The table lists the Fermi velocities of 17 crystals that contain platinum, calculated with LDA in Elk 10.4.9. All calculations use structures relaxed earlier with PBE. No calculation enters the mean atomic mass, which follows from the formula.

```
crystal      structure  mean atomic mass (u)  mean Fermi velocity (×10⁵ m/s)
ScPt3       Cu3Au type                 157.5                             3.8
Al2CuPt           P4mm                  78.1                             8.5
ZnPt3       Cu3Au type                 162.7                             3.8
Ga2Pt     antifluorite                 111.5                             9.3
MnPt3       Cu3Au type                 160.0                             2.2
Pt3Sn       Cu3Au type                 176.0                             3.0
LiGa2Pt        Heusler                  85.4                            10.7
Al2Pt           P4/mmm                  83.0                             8.1
PtRuSiGe          P4mm                  99.2                             4.5
InPt3       Cu3Au type                 175.0                             3.8
Pt3Pb       Cu3Au type                 198.1                             2.9
In2Pt     antifluorite                 141.6                            10.7
Mg2Pt     antifluorite                  81.2                             9.6
PtSn2         fluorite                 144.2                             9.0
FePt3       Cu3Au type                 160.3                             2.8
PdPt            P4/mmm                 150.8                             3.2
Al2Pt     antifluorite                  83.0                             9.8
```

The Fermi velocity shows no steady direction in the series Al2Pt (antifluorite) 9.8 ×10⁵ m/s, Ga2Pt 9.3 ×10⁵ m/s, In2Pt 10.7 ×10⁵ m/s, where one element moves down a group. Crystals with a higher Fermi velocity mostly have a lower mean atomic mass. One exception: In2Pt has a higher Fermi velocity than Al2CuPt (10.7 ×10⁵ m/s against 8.5 ×10⁵ m/s), while its mean atomic mass is higher (141.6 u against 78.1 u). Ga2Pt and Al2Pt (P4/mmm) also deviate. The Fermi velocity of Ga2Pt is higher (9.3 ×10⁵ m/s against 8.1 ×10⁵ m/s), but its mean atomic mass, 111.5 u, is higher than the 83.0 u of Al2Pt (P4/mmm). The Fermi velocity averages 8.8 ×10⁵ m/s over the 3 crystals that contain aluminium and 5.7 ×10⁵ m/s over all others.